## Crystals of space group Cmmm that contain oxygen: density and formation energy

We calculated the density and formation energy of 10 crystals of space group Cmmm that contain oxygen with PBE, using VASP. The results are summarized in the table.

| crystal | density (g/cm³) | formation energy (eV/atom) |
|---|---|---|
| MoSe2O9 | 4.1 | -0.6451 |
| Na5In3O4 | 4.1 | -0.9339 |
| Ti3SiO8 | 4.1 | -2.8932 |
| NaLaZr2O6 | 5.3 | -3.1694 |
| Ru3O8 | 5.8 | -0.7855 |
| Ba2SrTi2SnO9 | 6.0 | -2.8145 |
| TaV3O8 | 6.0 | -2.5063 |
| Hf3O8 | 7.2 | -2.4160 |
| Ba3HfSn2O9 | 7.3 | -2.5859 |
| NbRuW2O8 | 8.4 | -1.9400 |

Across these entries, the density and the formation energy vary without an evident pattern between them. The highest formation energy in the table belongs to MoSe2O9, at -0.6451 eV/atom, and the lowest to NaLaZr2O6, at -3.1694 eV/atom.